**Work function and density of states near the Fermi level of sheets that contain sulfur**

This table lists the work function and density of states near the Fermi level of 8 sheets that contain sulfur. All values were calculated with r2SCAN in GPAW 26.7.0. All crystal structures were first relaxed with PBE+D3(BJ), and the calculations were then done on those structures.

<table>
<tr><th>crystal</th><th>form</th><th>work function (eV)</th><th>DOS within 0.2 eV of the Fermi level (states/eV per atom)</th></tr>
<tr><td>ReMoS4</td><td>single layer</td><td>4.6</td><td>0.483</td></tr>
<tr><td>Ta2SiS2</td><td>single layer</td><td>5.2</td><td>0.315</td></tr>
<tr><td>TiSeS</td><td>turned 180°, Se over Se</td><td>5.6</td><td>0.196</td></tr>
<tr><td>Nb2PdS6</td><td>2 layers</td><td>5.7</td><td>0.155</td></tr>
<tr><td>Nb2CS2</td><td>3 layers</td><td>5.7</td><td>0.278</td></tr>
<tr><td>VS2</td><td>turned 180°, S over V</td><td>5.9</td><td>0.114</td></tr>
<tr><td>TaS2</td><td>parallel, S over a hollow</td><td>6.1</td><td>0.716</td></tr>
<tr><td>NbS2</td><td>parallel, S over a hollow</td><td>6.2</td><td>0.843</td></tr>
</table>

We see no clear connection between the work function and the density of states near the Fermi level of these crystals. The density of states near the Fermi level ranges from 0.114 states/eV per atom for VS2 to 0.843 states/eV per atom for NbS2.